Crystals of space group P-6 that contain nitrogen compared by minimum direct gaps

For 6 crystals of space group P-6 that contain nitrogen, the minimum direct gaps given here were calculated with r2SCAN, using VASP. All structures used here were previously relaxed with PBEsol. Unlike the other columns, the mean atomic mass is obtained from the formula alone and not from the calculations.

```
crystal   minimum direct gap (eV)  mean atomic mass (u)
Si3Pb3N8                    0.371                 58.42
Si3Sn3N8                    1.930                 39.46
Ta3B3N8                     2.010                 49.10
Ti3Si3N8                    2.495                 24.28
Zr3Si3N8                    2.533                 33.57
Si3C3N8                     2.838                 16.60
```

The largest minimum direct gap in the table belongs to Si3C3N8 (2.838 eV), the smallest to Si3Pb3N8 (0.371 eV). In general, a larger minimum direct gap goes together with a lower mean atomic mass in this set, although the relation is not strict. Ta3B3N8 and Si3Sn3N8 illustrate that the relation is not strict: Ta3B3N8 has the larger minimum direct gap of the two (2.010 eV against 1.930 eV), yet the higher mean atomic mass (49.10 u against 39.46 u).